### Results for arsenic-doped crystals that contain phosphorus: gap between filled and empty levels and change in volume per atom

For this table we calculated the gap between filled and empty levels and change in volume per atom of 7 arsenic-doped crystals that contain phosphorus, using PBE as implemented in GPAW 26.7.0.

```
crystal   crystal structure                                                               defect  gap between filled and empty levels (eV)  change in volume (%)
BP                    I-4m2  As-doped, +1.6% biaxial strain in the (001) plane, cell of 32 atoms                                      1.02                 0.507
InP             zinc blende                                           As-doped, cell of 32 atoms                                      0.41                 0.688
NaLi2PS4                I-4                                           As-doped, cell of 32 atoms                                      0.46                 1.134
Zn2PBr                  R3m   As-doped, +1% biaxial strain in the (0001) plane, cell of 28 atoms                                      0.00                 0.426
NaGe3P3              Pmc2_1                                           As-doped, cell of 28 atoms                                      1.07                 0.759
AlIn4P5                 R3m                                           As-doped, cell of 30 atoms                                      0.70                 0.740
AlP                   I-4m2  As-doped, −0.8% biaxial strain in the (001) plane, cell of 54 atoms                                      1.53                 0.280
```

Of all entries, As-doped Zn2PBr has the smallest gap between filled and empty levels and As-doped AlP the largest, at 0.00 eV and 1.53 eV respectively. The change in volume per atom does not follow the gap between filled and empty levels in any obvious pattern within this set.